Computed maximum shift of a host atom, defect formation energy and gap between filled and empty levels of selected point defects in crystals that contain barium

Using r2SCAN as implemented in VASP, the maximum shift of a host atom, defect formation energy and gap between filled and empty levels of 14 point defects in crystals that contain barium were calculated. The results are shown below.

| crystal | crystal structure | defect | max. shift of a host atom (Å) | defect formation energy (eV) | gap between filled and empty levels (eV) |
|---|---|---|---|---|---|
| Ba3Sr5Ti8O24 | P4/mmm | Sr vacancy (site 4 of 4), cell of 39 atoms | 0.084 | 9.732 | 0.000 |
| Ba2ZnMoO6 | Fm-3m | Zn-on-Mo antisite, cell of 40 atoms | 0.140 | 10.087 | 0.000 |
| BaNaZrNbO6 | F-43m | Na interstitial, cell of 31 atoms | 1.080 | 1.007 | 0.000 |
| BaAgAs | P6_3/mmc | Ba vacancy, cell of 23 atoms | 0.116 | 4.419 | 0.000 |
| Ba2SrWO6 | R-3 | Ba vacancy, cell of 29 atoms | 0.283 | 9.091 | 0.167 |
| BaBr2 | Pnma | Ba interstitial, cell of 25 atoms | 1.359 | 10.933 | 0.218 |
| BaZr2PbO6 | I4mm | Zr vacancy, cell of 29 atoms | 0.199 | 17.573 | 0.269 |
| Ba2Li2CS | P-6m2 | S vacancy, cell of 23 atoms | 0.118 | 5.184 | 0.400 |
| Ba2BiSbCl2O4 | Amm2 | Bi-on-Ba antisite (site 2 of 2), cell of 30 atoms | 0.111 | 6.283 | 0.586 |
| BaSrCd4As4 | P-3m1 | Ba-on-Cd antisite (site 1 of 2), cell of 30 atoms | 0.262 | −0.271 | 0.758 |
| Ba2CdWO6 | Fm-3m | O vacancy, cell of 29 atoms | 0.735 | 4.640 | 1.327 |
| Ba2ZnGe2O7 | P-42_1m | Ge interstitial, cell of 25 atoms | 1.454 | 3.492 | 2.492 |
| Ba3ZrTi2O9 | Amm2 | Zr-on-Ti antisite, cell of 30 atoms | 0.140 | −0.874 | 2.867 |
| BaSr3F8 | Pm-3m | H interstitial, cell of 25 atoms | 0.014 | 2.300 | 3.866 |

For the crystals listed, the defect formation energy and the maximum shift of a host atom appear to be unrelated in any clear way. The Ge interstitial in Ba2ZnGe2O7 shows the largest maximum shift of a host atom in the table (1.454 Å), while the smallest belongs to the H interstitial in BaSr3F8 (0.014 Å).